**Density of states near the Fermi level, mean nearest-neighbour distance and formation energy of crystals of space group R3m that contain nitrogen**

We consider 18 crystals of space group R3m that contain nitrogen. Their density of states near the Fermi level, mean nearest-neighbour distance and formation energy were calculated with VASP 6.6.1 at the r2SCAN level and are listed below. The mean atomic mass is not a result of the calculations. It follows directly from the chemical formula.

\begin{tabular}{lrrrr}
\hline
crystal & mean atomic mass (u) & DOS within 0.2 eV of the Fermi level (states/eV per atom) & mean nearest-neighbour distance (Å) & formation energy (eV/atom) \\
\hline
ZrHf2N2 & 95.2 & 0.3 & 2.269 & -1.6748 \\
ZrHf2CN & 94.8 & 0.7 & 2.235 & -1.2418 \\
In5As4N & 88.8 & 0.1 & 2.498 & -0.1881 \\
Hf4TiC2N3 & 82.8 & 0.2 & 2.238 & -1.6765 \\
ZrHfCN & 73.9 & 0.2 & 2.293 & -1.6238 \\
In5P3N2 & 69.5 & 0.1 & 2.326 & -0.0900 \\
Mg2AuN & 64.9 & 0.1 & 2.297 & -0.7076 \\
TiTaCN & 63.7 & 0.3 & 2.164 & -1.2707 \\
Ag2HN & 57.7 & 0.2 & 1.656 & 0.6246 \\
NbMoCN & 53.7 & 0.4 & 2.141 & -0.5605 \\
HfNb2V2N5 & 53.6 & 0.6 & 2.144 & -1.3013 \\
HgNO3 & 52.5 & 0.2 & 1.565 & -0.1527 \\
Zr3VC2N2 & 47.1 & 0.3 & 2.231 & -1.3268 \\
Ga2PN & 46.1 & 0.1 & 2.069 & -0.3061 \\
Ti4WC2N3 & 44.1 & 0.4 & 2.129 & -1.3110 \\
Ti2Mo2CN3 & 42.7 & 0.5 & 2.114 & -0.9972 \\
Ti3Mo2C2N3 & 40.2 & 0.4 & 2.122 & -1.0111 \\
Cu2HN & 35.5 & 0.1 & 1.518 & 0.5327 \\
\hline
\end{tabular}

- The mean nearest-neighbour distance ranges from 1.518 Å for Cu2HN to 2.498 Å for In5As4N.
- On the whole, the crystals with the higher mean atomic mass are also those with the larger mean nearest-neighbour distance.
- Not every pair follows this pattern. For ZrHf2CN the mean atomic mass is 94.8 u and for In5P3N2 it is 69.5 u, so ZrHf2CN has the higher mean atomic mass, yet the mean nearest-neighbour distance of ZrHf2CN, 2.235 Å, is smaller than the 2.326 Å of In5P3N2.